## Young's modulus, transverse speed of sound and Poisson's ratio in crystals of space group Fmmm

The values in the following table are the Young's modulus, transverse speed of sound and Poisson's ratio of 10 crystals of space group Fmmm. I obtained them from PET-OMAD-S calculations carried out in UPET 0.3.1.

| crystal | Young's modulus (GPa) | transverse speed of sound (km/s) | Poisson's ratio |
|---|---|---|---|
| TaW2Si6 | 363.9 | 3.965 | 0.20 |
| Pt2TeS | 54.0 | 1.363 | 0.41 |
| Nb3W2 | 156.9 | 2.117 | 0.37 |
| TiMoSi | 244.5 | 3.831 | 0.27 |
| W2MoSi6 | 394.8 | 4.351 | 0.19 |
| Ta2Mo | 124.4 | 1.719 | 0.40 |
| Ta2WMo2 | 196.6 | 2.194 | 0.36 |
| TaMoSi | 270.5 | 3.053 | 0.29 |
| Nb2Mo | 122.4 | 2.177 | 0.39 |
| ZrTa2 | 63.1 | 1.290 | 0.42 |

A higher transverse speed of sound mostly goes with a lower Poisson's ratio in this table. Nb2Mo has a higher transverse speed of sound than Nb3W2 (2.177 km/s against 2.117 km/s), yet its Poisson's ratio is higher: 0.39 against 0.37. The highest Poisson's ratio in the table belongs to ZrTa2 (0.42), the lowest to W2MoSi6 (0.19).